# Calculated density and volume per atom for crystals of two elements

For 15 crystals of two elements, we calculated the density and volume per atom with RPBE+D3, using VASP. The results are given below. Mean atomic masses are obtained from the formula and are not results of the calculations.

| crystal | density (g/cm³) | volume per atom (Å³) | mean atomic mass (u) |
|---|---|---|---|
| ScF3 (ReO3 type) | 2.5 | 17.1 | 25 |
| GaF (zinc blende) | 2.9 | 25.0 | 44 |
| Al2O3 (R-3) | 3.7 | 9.1 | 20 |
| GaF (P4/mmm) | 3.9 | 19.1 | 44 |
| ZnS (wurtzite) | 4.1 | 19.6 | 49 |
| TiO2 (P4_2/mnm) | 4.1 | 10.7 | 27 |
| NiO (rock salt) | 6.5 | 9.5 | 37 |
| MoSe2 (P6_3/mmc) | 6.7 | 20.9 | 85 |
| TaS2 (CdI2 type) | 6.9 | 19.5 | 82 |
| PbTe (rock salt) | 7.7 | 36.0 | 167 |
| PtS2 (CdI2 type) | 8.2 | 17.6 | 86 |
| Nb2N (P-3m1) | 8.2 | 13.5 | 67 |
| TaSe2 (CdI2 type) | 8.4 | 22.4 | 113 |
| HfO2 (P4_2/mnm) | 9.2 | 12.7 | 70 |
| ErBi (rock salt) | 9.6 | 32.7 | 188 |

A higher mean atomic mass is, in most cases, accompanied by a higher density. The trend does not hold for PbTe and HfO2. Although the mean atomic mass of PbTe is higher (167 u compared with 70 u), its density is lower, at 7.7 g/cm³ against 9.2 g/cm³. The volume per atom of PbTe, 36.0 Å³, exceeds that of HfO2, 12.7 Å³. This accounts for the lower density of PbTe, even though its atoms are heavier. Crystals that contain fluorine, 3 in number, have a mean density of 3.1 g/cm³, whereas the others have one of 6.9 g/cm³.